We start from a table of 14 films with (111) faces. For each one it gives the ionisation energy, electron affinity and band gap, as calculated with PBE in Quantum ESPRESSO 7.5.

```
crystal        crystal structure                     film  ionisation energy (eV)  electron affinity (eV)  band gap (eV)
CaF2(111)               fluorite                   15.9 Å                   8.058                    1.40           6.66
SrF2(111)               fluorite                   16.9 Å                   7.692                    1.31           6.38
BaF2(111)               fluorite                    7.2 Å                   7.213                    1.21           6.01
Rb2TiCl6(111)              Fm-3m                   11.8 Å                   6.734                    4.49           2.25
K2PtCl6(111)               Fm-3m                   11.5 Å                   6.702                    4.75           1.95
Sr3H4Cl2(111)                  –  10 Å, Cl at the surface                   6.413                    4.27           2.14
K2PtBr6(111)               Fm-3m                   18.3 Å                   6.252                    4.99           1.26
MgTe2(111)                  Pa-3                   12.3 Å                   5.572                    4.85           0.72
Si(111)                  diamond         15.8 Å, H-capped                   4.754                    3.84           0.92
Ge(111)                  diamond         16.6 Å, H-capped                   4.419                    4.26           0.16
RbNaS(111)                     –   9 Å, Na at the surface                   4.136                    2.50           1.63
C(111)                   diamond          6.2 Å, H-capped                   3.858                    0.96           2.90
Mg2Sn(111)          antifluorite                    7.9 Å                   3.543                    3.11           0.43
RbKS(111)                      –    9 Å, K at the surface                   3.304                    1.42           1.88
```

In this set, no crystal has an ionisation energy above that of CaF2(111) (8.058 eV), and none has one below that of RbKS(111) (3.304 eV). As a rule, the band gap and the ionisation energy rise together here, although the rule need not hold for every pair. Not every pair follows this. Although C(111) has a larger band gap than K2PtBr6(111) (2.90 eV against 1.26 eV), its ionisation energy is lower (3.858 eV against 6.252 eV).